## Formation energy and net spin moment per atom of crystals of space group Fmmm that contain tin

The entries in the table are the formation energy and net spin moment per atom of 6 crystals of space group Fmmm that contain tin, computed with PBE in VASP 6.6.1. The mean atomic mass is simply obtained from the formula, whereas the other values come from the calculations.

| crystal | mean atomic mass (u) | formation energy (eV/atom) | net moment per atom (μB) |
|---|---|---|---|
| MnSnBi | 127.54 | 0.12 | 1.024 |
| Co3NiAu2Sn2 | 108.36 | 0.08 | 0.181 |
| CoNi3Au2Sn2 | 108.30 | -0.05 | 0.074 |
| CrRh3Sn2Pb3 | 135.53 | -0.11 | 0.356 |
| V5Ga2Sn | 64.11 | -0.12 | 0.000 |
| ScCoSn | 74.20 | -0.27 | 0.052 |

There is a general tendency in the table for the net spin moment per atom to be larger when the mean atomic mass is higher. The trend does not hold for CrRh3Sn2Pb3 and MnSnBi. With 135.53 u, CrRh3Sn2Pb3 has the higher mean atomic mass (against 127.54 u for MnSnBi), but its net spin moment per atom is smaller: 0.356 μB against 1.024 μB. Averaged over the 3 crystals that contain cobalt, the net spin moment per atom is 0.102 μB. For the remaining crystals the mean is 0.460 μB.